The table below lists the band gap, ionisation energy and surface energy of 6 films that contain magnesium, all calculated with PBE in VASP 6.6.1.

| crystal | crystal structure | film | band gap (eV) | ionisation energy (eV) | surface energy (J/m²) |
|---|---|---|---|---|---|
| MgF2(001) | Pa-3 | 7.5 Å | 5.4 | 8.14 | 0.8 |
| MgBeO2(11-20) | P3m1 | 7.6 Å | 3.4 | 5.32 | 0.6 |
| Mg2Ti3O8(100) | C2/m | 4.9 Å | 2.8 | 5.37 | 0.8 |
| MgO(10-10) | wurtzite | 8.6 Å | 2.8 | 5.42 | 1.3 |
| Mg3ZnO4(110) | P4/mmm | 10.7 Å | 2.4 | 4.86 | 0.8 |
| Mg3P2(111) | Pn-3m | 7.0 Å | 1.4 | 4.26 | 0.4 |

MgF2(001) tops the list for band gap with 5.4 eV, while Mg3P2(111) comes last with 1.4 eV. As a rule, band gap and ionisation energy rise together in this table. Not every pair fits. With a band gap of 3.4 eV, MgBeO2(11-20) is ahead of MgO(10-10) at 2.8 eV, but its ionisation energy of 5.32 eV is lower than the 5.42 eV of MgO(10-10).